Results for crystals of space group P2_1/m: volume per atom and density

The table lists volume per atom and density for 16 crystals of space group P2_1/m, calculated with MACE-MPA-0+D3(BJ) in MACE. Mean atomic mass is given for reference and is fixed by the formula of each crystal.

<table>
<tr><th>crystal</th><th>mean atomic mass (u)</th><th>volume per atom (Å³)</th><th>density (g/cm³)</th></tr>
<tr><td>HfS3</td><td>68.67</td><td>19.734</td><td>5.8</td></tr>
<tr><td>W2Se3S</td><td>106.11</td><td>19.983</td><td>8.8</td></tr>
<tr><td>ZnPbO2</td><td>76.14</td><td>16.552</td><td>7.6</td></tr>
<tr><td>Y2Si2O7</td><td>31.45</td><td>13.040</td><td>4.0</td></tr>
<tr><td>AgSO3</td><td>37.59</td><td>12.987</td><td>4.8</td></tr>
<tr><td>CdBiClO2</td><td>77.77</td><td>19.076</td><td>6.8</td></tr>
<tr><td>ScGaInN3</td><td>45.25</td><td>11.079</td><td>6.8</td></tr>
<tr><td>ZrSi2N4</td><td>29.06</td><td>12.346</td><td>3.9</td></tr>
<tr><td>Sb4Te3S3</td><td>96.60</td><td>28.779</td><td>5.6</td></tr>
<tr><td>SbPO4</td><td>36.12</td><td>14.078</td><td>4.3</td></tr>
<tr><td>ZrTiSe4</td><td>75.83</td><td>21.344</td><td>5.9</td></tr>
<tr><td>LuYO3</td><td>62.37</td><td>13.014</td><td>8.0</td></tr>
<tr><td>BaCSIN</td><td>64.46</td><td>27.122</td><td>3.9</td></tr>
<tr><td>BaSO3</td><td>43.48</td><td>16.919</td><td>4.3</td></tr>
<tr><td>LaLuS3</td><td>82.01</td><td>24.657</td><td>5.5</td></tr>
<tr><td>HfSnO4</td><td>60.20</td><td>11.471</td><td>8.7</td></tr>
</table>

Of all entries, Sb4Te3S3 shows the largest volume per atom (28.779 Å³) and ScGaInN3 the smallest (11.079 Å³). Where the volume per atom is larger, the mean atomic mass is usually higher too. The tendency does not hold for Y2Si2O7 compared with ScGaInN3. With volume per atom values of 13.040 Å³ and 11.079 Å³, their mean atomic masses are 31.45 u and 45.25 u, so the mean atomic mass of Y2Si2O7 is lower. HfS3 and W2Se3S are nearly matched in volume per atom, at 19.734 Å³ and 19.983 Å³. Their mean atomic mass values, 68.67 u and 106.11 u, are not.